## Density, density of states near the Fermi level and Fermi velocity across crystals that contain silver

The table below collects the density, density of states near the Fermi level and Fermi velocity for 8 crystals that contain silver, computed with optB86b-vdW in VASP 6.6.1. The mean atomic mass column isn't a calculated result, since it simply follows from the formula.

```
crystal    structure  mean atomic mass (u)  density (g/cm³)  DOS within 0.2 eV of the Fermi level (states/eV per atom)  mean Fermi velocity (×10⁵ m/s)
InAg3          P-3m1                109.61              9.7                                                      0.302                          10.866
NiCu2Ag         P4mm                 73.41              9.6                                                      0.536                           5.045
TaAg3     Cu3Au type                126.14             11.9                                                      1.830                           2.182
InNiAgPd        P3m1                 96.95             10.0                                                      0.603                           4.712
AlAg            P3m1                 67.43              6.7                                                      0.266                           8.806
AgPtSn2        P-3m1                135.09             10.3                                                      0.387                           8.719
AgIrW2          Pmm2                166.94             18.0                                                      0.661                           3.938
AgPdSn2        P-3m1                112.93              8.7                                                      0.365                           9.748
```

On the whole, Fermi velocity and density of states near the Fermi level pull in opposite directions, in the sense that crystals whose Fermi velocity is higher mostly have a lower density of states near the Fermi level. Not every pair fits. With 10.866 ×10⁵ m/s, InAg3 has a higher Fermi velocity than AlAg (8.806 ×10⁵ m/s), and still its density of states near the Fermi level of 0.302 states/eV per atom is higher than that of AlAg, 0.266 states/eV per atom.